## Calculated band gap and formation energy of crystals that contain scandium

The following table gathers calculated band gap and formation energy for 7 crystals that contain scandium. The calculations were performed in the unnamed plane-wave code at the r2SCAN+rVV10 level. The mean atomic mass is not a result of the calculations but follows directly from the chemical formula.

```
crystal  structure  band gap (eV)  mean atomic mass (u)  formation energy (eV/atom)
ScGa3C3   P6_3/mmc          0.603                 41.45                     -0.0671
ScAl3C3   P6_3/mmc          0.272                 23.13                     -0.5425
ScIn3C3   P6_3/mmc          0.627                 60.78                      0.3834
Sc3O        P6_322          0.000                 37.72                     -1.6099
ScB2N3       P-6m2          0.000                 18.10                     -0.4096
ScTl3C3   P6_3/mmc          0.000                 99.16                      0.9582
ScPO4     I4_1/amd          5.239                 23.32                     -3.2313
```

The mean atomic mass and the formation energy broadly rise together: where the one is higher, the other is usually higher as well. Compare Sc3O with ScB2N3: the mean atomic mass is higher for Sc3O (37.72 u, against 18.10 u), whereas the formation energy is lower (-1.6099 eV/atom, against -0.4096 eV/atom). Down the group, the formation energy increases steadily: ScAl3C3 -0.5425 eV/atom, ScGa3C3 -0.0671 eV/atom, ScIn3C3 0.3834 eV/atom, ScTl3C3 0.9582 eV/atom.